### Computed shear modulus, Poisson's ratio, volume per atom and transverse speed of sound for a set of crystals that contain lead

For 11 crystals that contain lead, the shear modulus, Poisson's ratio, volume per atom and transverse speed of sound were determined by calculation. The method was PET-OMAD-S and the code was UPET.

```
crystal     structure  shear modulus (GPa)  Poisson's ratio  volume per atom (Å³)  transverse speed of sound (km/s)
Hg3PbSe4        P-43m                  5.2           0.4436                 31.12                               0.8
CsPbICl2       P4/mmm                  6.6           0.3548                 39.72                               1.2
PbBi           P4/mmm                  9.3           0.4118                 30.21                               0.9
Si3GeSnPb3         Cm                 19.0           0.3199                 29.15                               1.7
HgPbTeS        P4/mmm                 19.3           0.3306                 26.94                               1.5
PbTe        rock salt                 19.8           0.2855                 33.39                               1.5
CdPb2Te2S       P-3m1                 20.1           0.3167                 28.54                               1.6
Ge4Sn2Pb3C       Imm2                 21.3           0.3143                 27.35                               1.7
CdPb3Se4        Pm-3m                 23.6           0.2991                 27.01                               1.7
MgSnPbSe3        P3m1                 25.2           0.2939                 25.04                               2.0
MgPb2S3         P-3m1                 38.1           0.2381                 22.83                               2.4
```

The volume per atom and the shear modulus broadly move in opposite directions: where the former is larger, the latter is usually lower. Comparing PbTe with PbBi illustrates a departure from the trend. With a volume per atom of 33.39 Å³ against 30.21 Å³, PbTe might be expected to follow the pattern, yet its shear modulus of 19.8 GPa is higher than the 9.3 GPa found for PbBi. The largest volume per atom in the table belongs to CsPbICl2 (39.72 Å³), and the smallest to MgPb2S3 (22.83 Å³).